This table gives calculated values of the net spin moment per atom and formation energy for 11 crystals of space group R3m, obtained with PBE+U in VASP.

```
crystal,net moment per atom (μB),formation energy (eV/atom)
LiAl3Fe2O8,0.0,-2.69
Co3Ni2AgO8,0.1,-1.09
FeCo3Ni8O16,0.2,-1.24
Rb2FeNiF6,0.2,-2.71
Li3Ni3OF7,0.4,-2.52
CaV3O6,0.5,-2.29
SrV3O6,0.5,-2.28
BaV3O6,0.5,-2.24
ZnFe4CuO8,0.8,-1.58
Cr3SbO7,0.8,-1.89
RbCr11O17,1.1,-2.19
```

Here the net spin moment per atom and the formation energy do not vary together in any recognizable way.